The table below collects the effective hole mass, mean nearest-neighbour distance and density of 7 crystals that contain sulfur, all of them calculated with PBE+D3(BJ) in VASP 6.6.1.

```
crystal      structure  hole mass (mₑ)  mean nearest-neighbour distance (Å)  density (g/cm³)
NbPS4               Cm             0.7                                2.289              3.9
Ga2In6Se5S3       P3m1             0.2                                2.569              5.1
Ga8SeS7           P3m1             0.4                                2.358              4.1
Te2S                C2             0.2                                2.560              5.8
GeSn3SeS7         P3m1             0.8                                2.558              4.6
Pd3P2S8          P-3m1             1.2                                2.111              3.7
Mo2SeS3           P3m1             0.8                                2.421              5.7
```

A tendency can be seen between the two properties, in that a larger effective hole mass usually comes with a smaller mean nearest-neighbour distance. A departure from this tendency is seen for GeSn3SeS7 and Ga8SeS7. Of the two, GeSn3SeS7 has the larger effective hole mass, 0.8 mₑ compared with 0.4 mₑ, whereas its mean nearest-neighbour distance, 2.558 Å, is larger than the 2.358 Å of Ga8SeS7.